**Crystals of space group Pnma that contain arsenic: calculated band gaps**

The following table gives calculated band gaps for 8 crystals of space group Pnma that contain arsenic. The calculations used r2SCAN and were carried out in the unnamed code. Keep in mind that the geometries come from an earlier relaxation with PBE. Note for newcomers: the mean atomic mass column comes from the chemical formula, not from the calculations.

| crystal | band gap (eV) | mean atomic mass (u) |
|---|---|---|
| LiMnAsO4 | 1.36 | 28.69 |
| NaCaAsO4 | 4.27 | 28.86 |
| NaMnAsO4 | 1.40 | 30.98 |
| NaFeAsO4 | 0.47 | 31.11 |
| NaCdAsO4 | 2.71 | 39.19 |
| CuAsS | 0.00 | 56.84 |
| CrAs | 0.00 | 63.46 |
| MnCuAs | 0.00 | 64.47 |

Compare LiMnAsO4 (mean atomic mass 28.69 u) with NaCaAsO4 (mean atomic mass 28.86 u). The mean atomic mass is nearly the same, yet the band gap is 1.36 eV in one case and 4.27 eV in the other. In most rows, a higher mean atomic mass is paired with a smaller band gap. Treat this as a tendency, not a rule.

NaCdAsO4 and LiMnAsO4 go against this tendency. The mean atomic mass of NaCdAsO4 (39.19 u) is higher than that of LiMnAsO4 (28.69 u), yet its band gap (2.71 eV) is larger than the band gap of LiMnAsO4 (1.36 eV). Averaged over the 5 crystals that contain oxygen, the band gap is 2.04 eV, compared with 0.00 eV for the remaining crystals.

Keep in mind that these calculations say nothing about whether every crystal listed can actually be made. Some are known only on paper.